# Worked example: density, bulk modulus and longitudinal speed of sound of crystals of three elements

We start with a table of 19 crystals of three elements. Its columns show the density, bulk modulus and longitudinal speed of sound, each calculated with VASP 6.6.1 at the PBEsol level.

| crystal | structure | density (g/cm³) | bulk modulus (GPa) | longitudinal speed of sound (km/s) |
|---|---|---|---|---|
| SrSbH | R3m | 4.6 | 30 | 3.305 |
| GaAlSb2 | P2/m | 4.8 | 50 | 4.201 |
| YZrB4 | Pmmm | 5.7 | 208 | 9.165 |
| Pb5TeSe4 | R-3m | 8.4 | 52 | 3.301 |
| Ti2GaC | R-3m | 5.5 | 148 | 7.131 |
| CuIr2W | P4/mmm | 18.9 | 291 | 5.015 |
| Y3InP4 | Pm-3m | 4.8 | 86 | 5.617 |
| KAuO2 | P2_1/c | 7.0 | 62 | 3.674 |
| CsLiBr2 | P4/mmm | 3.3 | 15 | 2.740 |
| AgSbTe2 | R-3m | 7.5 | 61 | 3.469 |
| CaCdAu2 | Heusler | 11.2 | 78 | 3.054 |
| WMoO6 | P4/mmm | 5.7 | 236 | 8.406 |
| Al5BAs6 | P3m1 | 3.8 | 76 | 5.802 |
| CdPb2S3 | P-3m1 | 7.3 | 67 | 3.749 |
| WMo3N4 | P-3m1 | 11.1 | 390 | 7.929 |
| W3GeO8 | Immm | 9.7 | 261 | 6.379 |
| AlInAs2 | R3m | 4.8 | 63 | 4.714 |
| Li4IN | R-3m | 3.1 | 37 | 4.710 |
| BaNaAs | P-6m2 | 4.3 | 31 | 3.291 |

As a rule, crystals with a higher longitudinal speed of sound also have a higher bulk modulus, though there are exceptions. Not every pair follows this. The bulk modulus of Li4IN (37 GPa) is lower than that of CaCdAu2 (78 GPa), even though Li4IN has a higher longitudinal speed of sound, 4.710 km/s against 3.054 km/s. Comparing Ti2GaC with CuIr2W gives another counter-example. Of the two, Ti2GaC has the higher longitudinal speed of sound, 7.131 km/s rather than 5.015 km/s, and yet the bulk modulus of Ti2GaC, 148 GPa, is lower than the 291 GPa found for CuIr2W. The mean bulk modulus is 294 GPa for the 4 crystals that contain tungsten, and 71 GPa for those that do not.